## Computed band gap and density for crystals that contain caesium

We calculated the band gap and density of 11 crystals that contain caesium with PBEsol, using VASP, and collected the results in the table below.

```
crystal            structure  band gap (eV)  density (g/cm³)
Cs2VAgO4              Cmc2_1           2.65              5.0
CsInTe3               P2_1/c           1.05              5.2
CsSi                    Cmcm           0.00              3.7
Cs2Pt               P6_3/mmc           1.79              7.2
CsCuBr3             P6_3/mmc           0.00              5.0
Cs2YCuBr6              Fm-3m           2.25              4.7
CsSrH3      cubic perovskite           2.52              3.4
CsKY2Cd2N4             I-42m           0.22              4.5
CsScBr3             P6_3/mmc           0.00              4.4
Cs6ZnSnTe6                Cm           1.13              4.4
Cs2PtS2                 Immm           1.13              6.2
```

In this set, the density and the band gap seem to vary independently of each other.